For 9 crystals of space group Imma I ran PBE+U calculations in VASP. The table gives the resulting band gap on the k-point mesh, maximum atomic spin moment, formation energy and volume per atom. Zero stands for any gap under 0.1 eV.

```
crystal    gap on the k-point mesh (eV)  max. spin moment of an atom (μB)  formation energy (eV/atom)  volume per atom (Å³)
CrCoRuO4                            0.0                               2.9                       -1.66                  10.9
MnInFeO4                            1.6                               4.5                       -1.90                  12.6
Na2GaCoF7                           3.3                               2.8                       -2.84                  13.1
NaAlFeF6                            3.4                               3.8                       -3.22                  14.1
KZnCrF6                             3.2                               2.9                       -2.94                  15.8
CsScCoF6                            3.4                               2.8                       -3.42                  17.5
KInCoF6                             2.4                               2.8                       -2.74                  17.9
CsVAgF6                             0.0                               1.2                       -2.70                  18.2
CsVTlF6                             0.2                               1.0                       -2.86                  20.6
```

CsVTlF6 has the largest volume per atom in the table, 20.6 Å³. CrCoRuO4 has the smallest, 10.9 Å³. Where the volume per atom is larger, the maximum atomic spin moment is mostly smaller. Compare KZnCrF6 and Na2GaCoF7. The volume per atom of KZnCrF6 is larger (15.8 Å³ against 13.1 Å³), but its maximum atomic spin moment, 2.9 μB, is larger than that of Na2GaCoF7, 2.8 μB. The volume per atom hardly differs between KInCoF6 (17.9 Å³) and CsVAgF6 (18.2 Å³). The maximum atomic spin moment does: 2.8 μB against 1.2 μB.